Calculated net spin moment per atom and density of states near the Fermi level: crystals of four elements

The table lists net spin moment per atom and density of states near the Fermi level for 13 crystals of four elements, calculated with rSCAN in VASP. Before these calculations, all structures had been relaxed with PBE.

\begin{tabular}{lrrr}
\hline
crystal & structure & net moment per atom (μB) & DOS within 0.2 eV of the Fermi level (states/eV per atom) \\
\hline
Ba2HfVO6 & P4/mmm & 0.100 & 0.21 \\
La2AlNiO6 & R-3 & 0.100 & 0.29 \\
TiMoCN & P3m1 & 0.101 & 0.34 \\
Zr3CoPd2Ge3 & Amm2 & 0.135 & 0.47 \\
LaTi2BiO6 & P4/mmm & 0.139 & 0.51 \\
CrCoCl2F2 & Cmmm & 0.167 & 0.64 \\
KLaMoO4 & I4mm & 0.254 & 0.27 \\
TiAlCoNi & P4mm & 0.325 & 0.45 \\
Ba2TaFeO6 & P4/mmm & 0.478 & 0.14 \\
CrInCN & P4/mmm & 0.617 & 0.38 \\
LiNd2AgBi4 & P-4m2 & 0.820 & 0.93 \\
ZrHfCr3N5 & Imm2 & 0.834 & 0.25 \\
LaCrSbO & P4/nmm & 0.977 & 0.49 \\
\hline
\end{tabular}

In this table, net spin moment per atom does not follow density of states near the Fermi level in any clear way. Mean net spin moment per atom: 0.649 μB for the 4 crystals that contain chromium, 0.272 μB for the rest.